Calculations with PET-MAD-S 1.6+D3(BJ) in UPET 0.3.1 give the mean nearest-neighbour distance and density shown here. The set holds 7 crystals that contain chlorine. One column is different. The mean atomic mass comes from the formula, not from the calculations.

\begin{tabular}{lrrrr}
\hline
crystal & structure & mean nearest-neighbour distance (Å) & mean atomic mass (u) & density (g/cm³) \\
\hline
MgCl2 & fluorite & 2.7229 & 31.74 & 2.543 \\
IClF6 & Cm & 1.8544 & 34.54 & 3.682 \\
HfNCl & Pmmn & 2.2774 & 75.98 & 6.581 \\
Na3LiCl4 & Pm-3m & 2.7273 & 27.21 & 2.228 \\
Ca2NCl & P-3m1 & 2.5516 & 32.40 & 2.875 \\
NaLiCl2 & P4/mmm & 2.6719 & 25.21 & 2.192 \\
Na5BrCl4 & R-3m & 2.7975 & 33.67 & 2.522 \\
\hline
\end{tabular}

The largest mean nearest-neighbour distance belongs to Na5BrCl4 (2.7975 Å). The smallest mean nearest-neighbour distance belongs to IClF6 (1.8544 Å). Look at mean nearest-neighbour distance and density side by side. A larger mean nearest-neighbour distance usually comes with a lower density. Take Na5BrCl4 and NaLiCl2. Na5BrCl4 has the larger mean nearest-neighbour distance, 2.7975 Å against 2.6719 Å. But its density is higher, 2.522 g/cm³ against 2.192 g/cm³.